The table below lists the electron affinity and band gap of 8 films with (11-20) faces, all calculated with PBE in VASP.

```
crystal             crystal structure             film  electron affinity (eV)  band gap (eV)
Al2Ga2PN3(11-20)                 P3m1            5.0 Å                    4.01          1.179
Al4C3(11-20)                     R-3m            8.4 Å                    3.78          0.977
Al2Ga2Sb3As(11-20)                R3m            4.3 Å                    3.72          1.367
SiSn(11-20)                      R-3m  6.4 Å, H-capped                    3.61          1.206
MgZn4SeS4(11-20)                  R3m            7.8 Å                    3.60          2.557
SnPbSeS(11-20)                    R3m            8.5 Å                    3.45          1.058
TiSiC2(11-20)                  P6_3mc            8.0 Å                    3.40          0.906
RbScO2(11-20)                P6_3/mmc            8.2 Å                    1.00          1.856
```

Of all entries, Al2Ga2PN3(11-20) has the largest electron affinity at 4.01 eV, and RbScO2(11-20) has the smallest electron affinity at 1.00 eV. Knowing the band gap of a crystal in this set tells you little about its electron affinity. Of the crystals listed, 3 contain aluminium. Their mean electron affinity is 3.84 eV, while the others have a mean of 3.01 eV.